Below are calculated values for 8 crystals that contain zirconium. The table gives the density of states near the Fermi level, density and mean nearest-neighbour distance, computed with optB88-vdW in VASP.

\begin{tabular}{lrrrr}
\hline
crystal & structure & DOS within 0.2 eV of the Fermi level (states/eV per atom) & density (g/cm³) & mean nearest-neighbour distance (Å) \\
\hline
ZrTi3N4 & P-6m2 & 0.36 & 5.90 & 2.162 \\
ZrTiN2 & P4/mmm & 0.45 & 6.30 & 2.218 \\
Zr5Se4 & I4/m & 0.65 & 6.42 & 2.795 \\
ZrC & rock salt & 0.15 & 6.55 & 2.357 \\
Zr2CuSb3 & P-4m2 & 0.56 & 7.53 & 2.905 \\
Zr2Ag & I4/mmm & 0.64 & 7.56 & 3.026 \\
ZrMo & CsCl type & 1.73 & 8.38 & 2.888 \\
ZrTaSiGe & Pmmm & 0.47 & 8.71 & 2.675 \\
\hline
\end{tabular}

In general, a larger mean nearest-neighbour distance goes with a higher density of states near the Fermi level. Zr2CuSb3 and Zr5Se4 break the tendency. With 2.905 Å, Zr2CuSb3 has a larger mean nearest-neighbour distance than Zr5Se4, which has 2.795 Å. Yet the density of states near the Fermi level of Zr2CuSb3, 0.56 states/eV per atom, is lower than that of Zr5Se4, 0.65 states/eV per atom.